The table below lists the maximum shift of a host atom and outward shift of the neighbours of 11 germanium vacancies in crystals that contain germanium. All values were calculated with MACE-MPA-0 in MACE 0.3.16.

```
crystal,crystal structure,defect,max. shift of a host atom (Å),mean outward shift of neighbours (Å)
SiGe5C2,P3m1,"Ge vacancy (next to 3 Ge and 1 Si), cell of 31 atoms",0.4,-0.37
GaFe3Ge2,P6/mmm,"Ge vacancy, cell of 35 atoms",0.1,0.00
Si2GeN4,Pm,"Ge vacancy (site 2 of 2), cell of 27 atoms",0.1,0.02
MgGeO3,R-3,"Ge vacancy, cell of 39 atoms",0.3,0.22
GeSb2Te4,–,"Ge vacancy, sheet, cell of 27 atoms",0.2,-0.05
SiGe3,C2/m,"Ge vacancy (site 6 of 6), cell of 31 atoms",0.4,-0.28
Ge2Sn4Te3Se3,Pm,"Ge vacancy (next to 1 Se and 5 Te), cell of 23 atoms",0.4,0.03
Si2GeSnC2,P3m1,"Ge vacancy, cell of 23 atoms",0.5,-0.41
SiGeSn,P3m1,"Ge vacancy (next to 1 Ge and 3 Sn), cell of 35 atoms",0.5,-0.43
Si5Ge,I-4m2,"Ge vacancy, cell of 29 atoms",0.3,-0.31
Si5Ge6Sn,Cm,"Ge vacancy (site 4 of 6), cell of 35 atoms",2.1,-0.60
```

The maximum shift of a host atom mostly falls as the outward shift of the neighbours rises. The Ge vacancy in MgGeO3 and the Ge vacancy in GaFe3Ge2 form an exception. The outward shift of the neighbours of the Ge vacancy in MgGeO3 (0.22 Å) is larger than that of the Ge vacancy in GaFe3Ge2 (0.00 Å). Even so, the maximum shift of a host atom of the Ge vacancy in MgGeO3 (0.3 Å) is larger than that of the Ge vacancy in GaFe3Ge2 (0.1 Å). Of all crystals in the table, the Ge vacancy in MgGeO3 has the largest outward shift of the neighbours, at 0.22 Å. The smallest outward shift of the neighbours belongs to the Ge vacancy in Si5Ge6Sn, at -0.60 Å. The 7 crystals that contain silicon have a mean outward shift of the neighbours of -0.34 Å. The others average 0.05 Å.